Here are 8 crystals of space group Cm that contain nitrogen. We calculated their band gaps with PBE, using VASP. Don't count the mean atomic mass as a result. It comes from the formula alone.

| crystal | mean atomic mass (u) | band gap (eV) |
|---|---|---|
| Sc5Al11N16 | 23.30 | 3.43 |
| Sc3Al5N8 | 23.86 | 3.40 |
| YAl3N4 | 28.23 | 2.40 |
| GaAlN2 | 31.18 | 2.77 |
| Ga3AlN4 | 36.52 | 2.06 |
| Ta2SN4 | 64.28 | 1.90 |
| TaRh3N4 | 68.21 | 0.00 |
| Ta3N | 139.21 | 0.00 |

- Put the mean atomic mass next to the band gap. Mostly, when one goes up, the other goes down.
- But look at GaAlN2 and YAl3N4. GaAlN2 has the higher mean atomic mass, 31.18 u against 28.23 u. Yet its band gap is larger: 2.77 eV against 2.40 eV.
- There are 3 crystals here that contain tantalum. On average their band gap is 0.63 eV, against 2.81 eV for the remaining ones.